In the table, 18 crystals that contain aluminium are listed together with their volume per atom and density of states near the Fermi level, obtained from PBE calculations performed in VASP. The column of mean atomic mass is given for reference and follows from the formula alone.

| crystal | structure | volume per atom (Å³) | DOS within 0.2 eV of the Fermi level (states/eV per atom) | mean atomic mass (u) |
|---|---|---|---|---|
| AlRuW | P3m1 | 15.0 | 0.76 | 104 |
| AlGaInBSb4 | Cm | 28.4 | 0.09 | 89 |
| La2AlCo2As | P4mm | 21.1 | 0.65 | 83 |
| Al3Cu3Pt2 | P-6m2 | 15.1 | 0.45 | 83 |
| AlSn | C2/m | 23.3 | 0.54 | 73 |
| AlIn2As2N | P3m1 | 22.6 | 0.11 | 70 |
| AlCu2Sb | Pmn2_1 | 16.9 | 0.33 | 69 |
| Zr2MnAl | Heusler | 17.9 | 0.47 | 66 |
| AlGa3Sb2N2 | Pmm2 | 19.2 | 0.32 | 63 |
| AlCu4Si | P-6m2 | 12.8 | 0.28 | 52 |
| AlCo2Ni | P-6m2 | 11.7 | 1.19 | 51 |
| Al3CuAg | R3m | 15.7 | 0.30 | 50 |
| TiAlCoCu | P4mm | 13.1 | 0.73 | 49 |
| Al3In | Pmmm | 19.6 | 0.42 | 49 |
| Al3GaFeNi3 | P4mm | 12.1 | 0.58 | 48 |
| Al4Ni3 | C2/m | 14.5 | 0.51 | 41 |
| YTiAl2O6 | P-3m1 | 11.1 | 0.27 | 29 |
| AlBPN | Pm | 11.8 | 0.11 | 21 |

- Of the crystals listed, AlGaInBSb4 has the largest volume per atom, 28.4 Å³, and YTiAl2O6 has the smallest volume per atom, 11.1 Å³.
- A broad positive relation between volume per atom and mean atomic mass is observed: a larger volume per atom mostly goes with a higher mean atomic mass.
- This does not hold for Al3In compared with AlRuW. With a larger volume per atom, 19.6 Å³ versus 15.0 Å³, Al3In nonetheless has a lower mean atomic mass, 49 u versus 104 u.
- A further exception is found for Al4Ni3 and AlCo2Ni: Al4Ni3 has the larger volume per atom (14.5 Å³ against 11.7 Å³), yet its mean atomic mass is lower than that of AlCo2Ni (41 u against 51 u).
- A mean volume per atom of 23.5 Å³ is obtained for the 3 crystals that contain indium, compared with 15.4 Å³ for the others.

The calculations do not establish that every crystal listed can be made. Some of them are purely hypothetical.